# A table of minimum direct gap and ionisation energy for films that contain silicon

Listed below are 13 films that contain silicon with their minimum direct gap and ionisation energy, each worked out in VASP with rSCAN. The atomic positions and cell shapes were relaxed in advance, using PBEsol.

```json
[
  {"crystal": "TiSiN2O(010)", "crystal structure": "Cc", "film": "11.6 Å", "minimum direct gap (eV)": 2.141, "ionisation energy (eV)": 5.5},
  {"crystal": "SiPbC2(11-20)", "crystal structure": "R3m", "film": "10.2 Å", "minimum direct gap (eV)": 0.535, "ionisation energy (eV)": 4.1},
  {"crystal": "TiSiO4(001)", "crystal structure": "P2_1", "film": "4.8 Å", "minimum direct gap (eV)": 1.236, "ionisation energy (eV)": 6.6},
  {"crystal": "SiGe(001)", "crystal structure": "Pmma", "film": "22.2 Å, H-capped", "minimum direct gap (eV)": 0.890, "ionisation energy (eV)": 4.7},
  {"crystal": "ZnSiAs2(110)", "crystal structure": "I-42d", "film": "7.9 Å", "minimum direct gap (eV)": 1.032, "ionisation energy (eV)": 5.4},
  {"crystal": "Si2SO3(0001)", "crystal structure": "–", "film": "7 Å, S at the surface", "minimum direct gap (eV)": 3.365, "ionisation energy (eV)": 7.5},
  {"crystal": "SiGeO4(010)", "crystal structure": "Cmmm", "film": "15.3 Å", "minimum direct gap (eV)": 2.738, "ionisation energy (eV)": 8.1},
  {"crystal": "SiC(110)", "crystal structure": "zinc blende", "film": "9.2 Å, H-capped", "minimum direct gap (eV)": 2.420, "ionisation energy (eV)": 5.4},
  {"crystal": "Si2GeN4(010)", "crystal structure": "P2_1/m", "film": "7.4 Å", "minimum direct gap (eV)": 1.291, "ionisation energy (eV)": 6.1},
  {"crystal": "SiO2(0001)", "crystal structure": "P3_221", "film": "10.9 Å", "minimum direct gap (eV)": 4.359, "ionisation energy (eV)": 8.8},
  {"crystal": "Si2GeSn(11-20)", "crystal structure": "R3m", "film": "8.2 Å, H-capped", "minimum direct gap (eV)": 1.427, "ionisation energy (eV)": 4.8},
  {"crystal": "NaSi2(001)", "crystal structure": "P4_132", "film": "6.4 Å", "minimum direct gap (eV)": 0.338, "ionisation energy (eV)": 4.3},
  {"crystal": "Si5Sn(100)", "crystal structure": "I-4m2", "film": "7.9 Å, H-capped", "minimum direct gap (eV)": 1.038, "ionisation energy (eV)": 4.7}
]
```

The minimum direct gap and the ionisation energy mostly go up together in this table: a larger minimum direct gap usually comes with a higher ionisation energy. SiC(110) goes against this: its minimum direct gap is larger than that of TiSiO4(001) (2.420 eV against 1.236 eV), yet its ionisation energy is lower (5.4 eV against 6.6 eV). If we split the table, the 5 crystals that contain oxygen come to a mean minimum direct gap of 2.768 eV, against 1.121 eV for all others.